### Table of mean nearest-neighbour distance and formation energy for crystals that contain indium

The values in this table are mean nearest-neighbour distance and formation energy for 9 crystals that contain indium, calculated in GPAW at the PBE+D3 level. The mean atomic mass is listed for reference. It is fixed by the formula rather than computed.

| crystal | structure | mean nearest-neighbour distance (Å) | formation energy (eV/atom) | mean atomic mass (u) |
|---|---|---|---|---|
| Mg2Ga3InO8 | R-3m | 2.02 | −2.142 | 36 |
| AlInS3 | R32 | 2.46 | −0.882 | 48 |
| AlInSe3 | R32 | 2.60 | −0.646 | 76 |
| GaInS3 | R32 | 2.49 | −0.634 | 56 |
| GaInSeS | P3m1 | 2.52 | −0.596 | 74 |
| GaInTe2 | P-6m2 | 2.70 | −0.346 | 110 |
| GaInAs2 | Cm | 2.52 | −0.293 | 84 |
| InBPN | R3m | 1.82 | −0.207 | 43 |
| AlInBiAs | P3m1 | 2.66 | −0.052 | 106 |

In most cases, a crystal whose mean atomic mass is higher also has a mean nearest-neighbour distance that is larger. An example that does not fit is GaInAs2 against AlInSe3: 84 u against 76 u in mean atomic mass, but 2.52 Å against 2.60 Å in mean nearest-neighbour distance, so the mean nearest-neighbour distance of GaInAs2 is smaller. Of all the entries, GaInTe2 comes out with the largest mean nearest-neighbour distance (2.70 Å) and InBPN with the smallest (1.82 Å).